**Results for crystals of space group P3m1 that contain phosphorus: effective hole mass, lattice parameter a and density**

The table lists the effective hole mass, lattice parameter a and density of 11 crystals of space group P3m1 that contain phosphorus, calculated with PBEsol in GPAW. The column of mean atomic mass follows from the chemical formula and was not calculated.

| crystal | hole mass (mₑ) | mean atomic mass (u) | a (Å) | density (g/cm³) |
|---|---|---|---|---|
| Al3SbAsP | 0.25 | 51 | 4.07 | 3.56 |
| AlGaInP3 | 0.24 | 51 | 3.97 | 3.81 |
| AlIn2As2P | 0.11 | 73 | 4.16 | 4.77 |
| Ga2AsP | 0.16 | 61 | 3.94 | 4.68 |
| Al4In2AsP5 | 0.33 | 47 | 3.98 | 3.50 |
| GaInP2 | 0.17 | 62 | 4.01 | 4.47 |
| AlGa5As2P4 | 0.19 | 54 | 3.92 | 4.16 |
| Al4Sb2AsP | 0.26 | 57 | 4.13 | 3.76 |
| B3SbAsP | 0.27 | 43 | 3.43 | 5.05 |
| B3AsP2 | 0.26 | 28 | 3.26 | 3.83 |
| Al6AsP5 | 0.38 | 33 | 3.90 | 2.59 |

The largest effective hole mass in the table belongs to Al6AsP5, the smallest effective hole mass to AlIn2As2P. A larger effective hole mass is, for the most part, accompanied by a lower mean atomic mass. Al4In2AsP5 and B3AsP2 go against this tendency: Al4In2AsP5 has the larger effective hole mass of the two (0.33 mₑ against 0.26 mₑ), yet its mean atomic mass, 47 u, is higher than that of B3AsP2, 28 u. The mean effective hole mass is 0.19 mₑ for the 4 crystals that contain gallium and 0.27 mₑ for the others.